The table below lists distance to the site's neighbours and change in volume per atom for 16 point defects in crystals that contain aluminium, all calculated with PET-OMat-S+D3(BJ) in UPET 0.3.1.

| crystal | crystal structure | defect | mean distance to neighbours (Å) | change in volume (%) |
|---|---|---|---|---|
| Al2PN | R3m | Si-doped, cell of 28 atoms | 2.391 | 4.85 |
| ScAlGaN3 | I4mm | 6.67% S, −2% biaxial strain in the (001) plane | 2.320 | 3.46 |
| Al3In2Sb5 | R3m | Pb-doped, cell of 30 atoms | 2.972 | 2.38 |
| TaAlPb2O6 | Pmm2 | 8.33% F | 2.120 | 1.55 |
| AlIn2N3 | P3m1 | Ge-doped, cell of 24 atoms | 1.994 | 1.03 |
| Al4GaP5 | I-4 | 6.67% Se | 2.503 | 0.55 |
| AlIn3O6 | R3 | Cd-doped, cell of 40 atoms | 2.338 | 0.43 |
| AlRhO3 | P6_3/mmc | 16.7% N | 2.008 | 0.12 |
| Al2Se3 | Cc | As-doped, cell of 30 atoms | 2.389 | -0.10 |
| ScZnAlO4 | R3m | Cu-doped, cell of 28 atoms | 1.981 | -0.26 |
| AlIn5Sb2P4 | P3m1 | Sn-doped, cell of 36 atoms | 2.750 | -0.39 |
| Al2GaAs3 | Imm2 | P-doped, cell of 30 atoms | 2.382 | -0.83 |
| Al3InSb3As | R3m | 8.33% Se | 2.700 | -1.08 |
| Al3GaO6 | R3 | 8.33% Si | 1.829 | -1.20 |
| Sc3AlN4 | C2/m | 8.33% Ti | 2.122 | -1.49 |
| AlGa5Sb6 | C222 | 8.33% Si | 2.423 | -2.47 |

Across these crystals, distances to the site's neighbours and changes in volume per atom vary without evident connection. ScAlGaN3 with 6.67% S and Cd-doped AlIn3O6 have nearly the same distance to the site's neighbours, 2.320 Å and 2.338 Å, but clearly different changes in volume per atom, 3.46 % and 0.43 %.